**Computed maximum atomic spin moment and maximum gap near the Fermi level for a set of point defects in crystals that contain phosphorus**

For 6 point defects in crystals that contain phosphorus, the maximum atomic spin moment and maximum gap near the Fermi level were calculated with revTPSS, using VASP. The table collects the results. All calculations start from structures that had been relaxed with r2SCAN.

| crystal | crystal structure | defect | max. spin moment of an atom (μB) | max. gap near the Fermi level (eV) |
|---|---|---|---|---|
| Sc2AsPO8 | I-4m2 | Sc vacancy (site 1 of 2), cell of 35 atoms | 0.40 | 3.65 |
| NbPO5 | P4/nmm | Sn-doped, cell of 28 atoms | 0.55 | 3.18 |
| AlGaAsP | R3m | As vacancy, cell of 27 atoms | 0.21 | 1.02 |
| Al5InP6 | C222 | Al vacancy (site 3 of 3), cell of 23 atoms | 0.14 | 1.01 |
| Al4AsP3 | Pm | Al-on-P antisite (site 1 of 3), cell of 32 atoms | 0.17 | 0.78 |
| ZnSnP2 | I-42d | Nb-doped, cell of 32 atoms | 0.72 | 0.42 |

The maximum atomic spin moment ranges from 0.14 μB for the Al vacancy in Al5InP6 to 0.72 μB for Nb-doped ZnSnP2. Knowing the maximum atomic spin moment of a crystal here says little about its maximum gap near the Fermi level. For the maximum atomic spin moment, the mean is 0.17 μB over the 3 crystals that contain aluminium and 0.56 μB over all others.